Calculated transverse speed of sound and elastic constant C44 of crystals of four elements

For 14 crystals of four elements, the transverse speed of sound and elastic constant C44 given below were calculated with PBEsol using VASP 6.6.1.

```
crystal     structure  transverse speed of sound (km/s)  C44 (GPa)
Cs2LiBiCl6      Fm-3m                             1.696      11.83
MgSnPbS3         P3m1                             2.429      45.60
CdSnPbSe3        P3m1                             1.820      29.92
NaBiTeSe          R3m                             1.734      19.00
Al2NiAgRu        I4mm                             3.227      97.11
TaIrWMo         F-43m                             2.283     129.74
GaInAg2S4       I-42m                             1.970      25.66
MgHgSn2As4        I-4                             1.970      30.08
BaTaAsO2       P4/mmm                             3.037      46.88
Li2NbBiO6         R-3                             3.559      90.19
MgZn2BeTe4       P3m1                             2.030      15.74
LiInCd2Se4      I-42m                             1.665      20.90
Ba2HfPbO6        I4/m                             2.353      20.77
Sc2AlGaSe6         R3                             2.495      28.47
```

Crystals with a higher transverse speed of sound generally have a higher elastic constant C44 as well. Take Ba2HfPbO6 and CdSnPbSe3. The transverse speed of sound of Ba2HfPbO6 is higher, 2.353 km/s against 1.820 km/s, but its elastic constant C44, 20.77 GPa, is lower than that of CdSnPbSe3, 29.92 GPa. Of all entries, the highest elastic constant C44 belongs to TaIrWMo (129.74 GPa) and the lowest elastic constant C44 to Cs2LiBiCl6 (11.83 GPa).